The values of degree of spin polarisation near the Fermi level and density of states near the Fermi level in this table are calculated, not measured. They come from revTPSS runs in VASP 6.6.1 for 10 crystals that contain aluminium. All calculations start from structures that had been relaxed with PBEsol. The mean atomic mass needs no calculation. The formula fixes it.

```
crystal       structure  mean atomic mass (u)  degree of spin polarisation (%)  DOS within 0.2 eV of the Fermi level (states/eV per atom)
AlCoIr2            P3m1                 117.6                               12                                                       1.08
Al5CoCuPt2Ir         Pm                  84.0                                2                                                       0.31
AlCoAg2            P3m1                  75.4                               33                                                       0.54
AlNi6Au          P4/mmm                  72.0                               51                                                       1.02
AlNi6Pt          P4/mmm                  71.8                               59                                                       1.32
Al5CoCuIrRu2         Pm                  65.2                                1                                                       0.29
AlNi6Pd          P4/mmm                  60.7                               58                                                       1.16
Al5CoNi2CuIr         Pm                  56.7                                2                                                       0.35
La2AlRuO6          I4/m                  50.2                               93                                                       0.41
MnAl             P4/mmm                  41.0                               41                                                       0.51
```

Crystals with a higher degree of spin polarisation near the Fermi level mostly have a higher density of states near the Fermi level as well. The tendency has exceptions. La2AlRuO6 and AlCoIr2 do not fit the tendency. The degree of spin polarisation near the Fermi level is 93 % for La2AlRuO6 and 12 % for AlCoIr2. The density of states near the Fermi level is 0.41 states/eV per atom for La2AlRuO6 and 1.08 states/eV per atom for AlCoIr2, so the density of states near the Fermi level of La2AlRuO6 is lower. Split the table into the 4 crystals that contain iridium and the rest. The mean degree of spin polarisation near the Fermi level is 4 % for the first group and 56 % for the second.